Using GPAW, I obtained the band gaps of 12 crystals of three elements at the PBE0@PBE level. These calculated values are listed in the table. For the geometries, I used structures relaxed beforehand with a different method, r2SCAN+rVV10. Unlike the other columns, the mean atomic mass is not a result of the calculations but is fixed by the formula.

```json
[
  {"crystal": "W3MoTe8 (P-6m2)", "band gap (eV)": 1.894, "mean atomic mass (u)": 139.02},
  {"crystal": "Ge2Bi2Te5 (P-3m1)", "band gap (eV)": 1.557, "mean atomic mass (u)": 133.47},
  {"crystal": "Mo4Te7Se (P3m1)", "band gap (eV)": 1.476, "mean atomic mass (u)": 113.00},
  {"crystal": "SrSnBr4 (P4/nmm)", "band gap (eV)": 4.111, "mean atomic mass (u)": 87.66},
  {"crystal": "MgSnSe2 (P4/nmm)", "band gap (eV)": 1.233, "mean atomic mass (u)": 75.24},
  {"crystal": "MgSnS2 (P4/nmm)", "band gap (eV)": 1.577, "mean atomic mass (u)": 51.78},
  {"crystal": "MgSnO2 (P4/nmm)", "band gap (eV)": 3.537, "mean atomic mass (u)": 43.75},
  {"crystal": "ZnGeO2 (P4mm)", "band gap (eV)": 2.868, "mean atomic mass (u)": 42.50},
  {"crystal": "InBN2 (P-62m)", "band gap (eV)": 2.815, "mean atomic mass (u)": 38.41},
  {"crystal": "GaBN2 (Pmm2)", "band gap (eV)": 4.449, "mean atomic mass (u)": 27.14},
  {"crystal": "AlBN2 (Pmma)", "band gap (eV)": 4.281, "mean atomic mass (u)": 16.45},
  {"crystal": "AlB2N3 (Fmm2)", "band gap (eV)": 4.844, "mean atomic mass (u)": 15.10}
]
```

The band gap ranges from 1.233 eV for MgSnSe2 to 4.844 eV for AlB2N3. On the whole, the mean atomic mass falls as the band gap rises: where the band gap is larger, the mean atomic mass is mostly lower. I find a departure from this tendency in W3MoTe8 and MgSnSe2. The band gap is 1.894 eV for W3MoTe8 and 1.233 eV for MgSnSe2, so it is larger for W3MoTe8, yet the mean atomic mass of W3MoTe8, 139.02 u, is higher than the 75.24 u of MgSnSe2. The band gap decreases steadily along the series MgSnO2 3.537 eV, MgSnS2 1.577 eV, MgSnSe2 1.233 eV, in which a single element moves down its group. A similar band gap does not imply a similar mean atomic mass here. The band gap of Ge2Bi2Te5 is 1.557 eV and that of MgSnS2 is 1.577 eV, but their mean atomic masses are 133.47 u and 51.78 u. Of the crystals in the table, 4 contain boron. Their band gap averages 4.097 eV, against 2.282 eV for all others.